The following table gives density and volume per atom for 7 crystals of space group R-3c. These are calculated values, obtained with the unnamed code at the PBE level. With PBE, calculated volumes are generally somewhat too large and the densities correspondingly somewhat too low.

\begin{tabular}{lrr}
\hline
crystal & density (g/cm³) & volume per atom (Å³) \\
\hline
AlH3 & 1.4 & 8.6 \\
Sr & 2.6 & 55.6 \\
Be2S3 & 2.7 & 14.1 \\
Ge2S3 & 3.9 & 20.3 \\
Se & 5.0 & 26.2 \\
Sn2F3 & 5.4 & 18.1 \\
InRu3 & 10.9 & 15.9 \\
\hline
\end{tabular}

No clear trend links density with volume per atom across these crystals. For reference, density is mean atomic mass over volume per atom. Taking u and Å³, the quotient times 1.6605 is the density in g/cm³. The volume per atom ranges from 8.6 Å³ for AlH3 to 55.6 Å³ for Sr.